Effective hole mass and band gap of 6 crystals of space group P-4m2, from rSCAN calculations in GPAW. The structures used had been relaxed with PBEsol. Mean atomic mass comes from the formula alone.

| crystal | hole mass (mₑ) | mean atomic mass (u) | band gap (eV) |
|---|---|---|---|
| Be4Te3Se | 0.31 | 62.23 | 2.2 |
| MgCdTe2 | 0.33 | 97.98 | 2.0 |
| Al3InP4 | 0.34 | 39.96 | 1.9 |
| Ga3InP4 | 0.23 | 55.99 | 1.8 |
| ZnCdTe2 | 0.22 | 108.25 | 1.4 |
| AlInAs2 | 0.17 | 72.91 | 1.2 |

Mostly, a crystal with a larger band gap also has a larger effective hole mass. Be4Te3Se and Al3InP4 go against this. Be4Te3Se has the larger band gap (2.2 eV against 1.9 eV) but a smaller effective hole mass (0.31 mₑ against 0.34 mₑ).